The band gap and electron affinity were calculated for 11 films with (10-10) faces. The method is PBEsol. The program is GPAW 26.7.0.

| crystal | crystal structure | film | band gap (eV) | electron affinity (eV) |
|---|---|---|---|---|
| Ca2HN(10-10) | P-3m1 | 12.0 Å | 0.71 | 1.4 |
| BN(10-10) | wurtzite | 11.0 Å | 3.77 | 2.7 |
| AlN(10-10) | wurtzite | 10.8 Å | 2.69 | 3.0 |
| KSnAs(10-10) | P6_3mc | 3.6 Å | 0.62 | 3.7 |
| Si(10-10) | P6_3/mmc | 9.9 Å, H-capped | 0.70 | 3.8 |
| GaSb(10-10) | wurtzite | 14.9 Å | 0.40 | 4.1 |
| HgS(10-10) | P6_3mc | 3.6 Å | 0.81 | 4.3 |
| MgZn5O6(10-10) | P31m | 4.9 Å | 1.92 | 4.3 |
| MgZnSe2(10-10) | P6_3mc | 7.1 Å | 1.58 | 4.3 |
| HgSe(10-10) | P3_121 | 9.8 Å | 1.01 | 4.6 |
| Sc2GaInO6(10-10) | P-3m1 | 5.8 Å | 1.38 | 4.6 |

Among the crystals, 3 contain nitrogen. On average, their electron affinity is 2.4 eV. The remaining crystals average 4.2 eV. There is no clear link between the electron affinity and the band gap here.